**Defect formation energy and maximum gap near the Fermi level in oxygen vacancies**

This entry lists 6 oxygen vacancies together with their defect formation energy and maximum gap near the Fermi level, which I obtained from HSE06 calculations in VASP 6.6.1.

```
crystal     crystal structure                                            defect  defect formation energy (eV)  max. gap near the Fermi level (eV)
Ta3NbO10                   P1        O vacancy (site 1 of 10), cell of 27 atoms                         6.407                                2.43
K2Ge2Pb2O7                P-3         O vacancy (4-fold site), cell of 25 atoms                         3.566                                2.82
ScZn3GaO6                 R3m         O vacancy (site 1 of 6), cell of 32 atoms                         4.435                                2.99
Li3AlGa2O6                 Cm         O vacancy (site 3 of 4), cell of 35 atoms                         5.360                                3.08
PdN2O6                      –  O vacancy (site 1 of 3), sheet, cell of 35 atoms                         0.733                                3.64
CsP2H5O8                  P-1         O vacancy (site 8 of 8), cell of 31 atoms                         3.239                                7.63
```

I see the defect formation energy and the maximum gap near the Fermi level moving in opposite directions in most cases: a crystal with a higher defect formation energy usually has a smaller maximum gap near the Fermi level. An exception I find is the O vacancy in Li3AlGa2O6, whose defect formation energy (5.360 eV) is higher than that of the O vacancy in K2Ge2Pb2O7 (3.566 eV) while its maximum gap near the Fermi level (3.08 eV) is larger than that of the O vacancy in K2Ge2Pb2O7 (2.82 eV). The maximum gap near the Fermi level ranges from 2.43 eV for the O vacancy in Ta3NbO10 to 7.63 eV for the O vacancy in CsP2H5O8. All defects here are neutral. Their energies refer to exchanging atoms with the pure elements.